# Carbon-doped crystals that contain nitrogen compared by maximum gap near the Fermi level and maximum atomic spin moment

Here we compare 7 carbon-doped crystals that contain nitrogen. For each one the table gives the maximum gap near the Fermi level and maximum atomic spin moment. The values come from r2SCAN calculations in VASP 6.6.1. PBE provides the relaxed structures. The calculations here start from them.

| crystal | crystal structure | defect | max. gap near the Fermi level (eV) | max. spin moment of an atom (μB) |
|---|---|---|---|---|
| YAl3N4 | P3m1 | C-doped, cell of 32 atoms | 1.52 | 0.3 |
| YScIn2N4 | R-3m | C-doped, cell of 32 atoms | 1.68 | 0.3 |
| Si5Ge7N16 | P1 | C-doped, cell of 28 atoms | 1.82 | 0.4 |
| MgSiN2 | R3m | C-doped, cell of 28 atoms | 2.31 | 0.1 |
| Si2GeN4 | P2_1/m | C-doped, cell of 28 atoms | 2.37 | 0.4 |
| ScAl5N6 | R3 | C-doped, cell of 24 atoms | 3.13 | 0.3 |
| AlN | P6_3/mmc | C-doped, cell of 32 atoms | 3.23 | 0.3 |

- We find no clear link between the maximum atomic spin moment and the maximum gap near the Fermi level in these crystals.
- The 3 crystals that contain aluminium have a mean maximum gap near the Fermi level of 2.63 eV. The others have a mean of 2.04 eV.
- C-doped YAl3N4 shows the smallest maximum gap near the Fermi level, 1.52 eV. C-doped AlN shows the largest, 3.23 eV.